Calculated density and volume per atom of crystals that contain tin

This table gives calculated values of density and volume per atom for 7 crystals that contain tin. The calculations were done with r2SCAN in VASP. The mean atomic mass is fixed by the formula alone, so it does not depend on the calculations.

\begin{tabular}{lrrrr}
\hline
crystal & structure & density (g/cm³) & volume per atom (Å³) & mean atomic mass (u) \\
\hline
SrSnPb2 & P4/mmm & 8.5 & 30.5 & 155.2 \\
Lu4CoSn8 & Pmm2 & 9.1 & 23.9 & 131.4 \\
Ag6SnSb & Pmm2 & 9.6 & 19.1 & 111.0 \\
MoSnSe4 & Imma & 5.7 & 25.8 & 88.4 \\
ZnSnO2 & I4\_1/amd & 6.7 & 13.4 & 54.0 \\
Zr3SnO8 & C2/m & 5.7 & 12.7 & 43.4 \\
Si4GeSn2C5 & P3m1 & 4.9 & 13.7 & 40.2 \\
\hline
\end{tabular}

The largest volume per atom in this table is that of SrSnPb2, 30.5 Å³, while the smallest is that of Zr3SnO8, 12.7 Å³. In most cases, a crystal whose mean atomic mass is higher also has a larger volume per atom. Compare Lu4CoSn8 with MoSnSe4. Although Lu4CoSn8 has the higher mean atomic mass of the two (131.4 u and 88.4 u), its volume per atom of 23.9 Å³ is smaller than the 25.8 Å³ of MoSnSe4.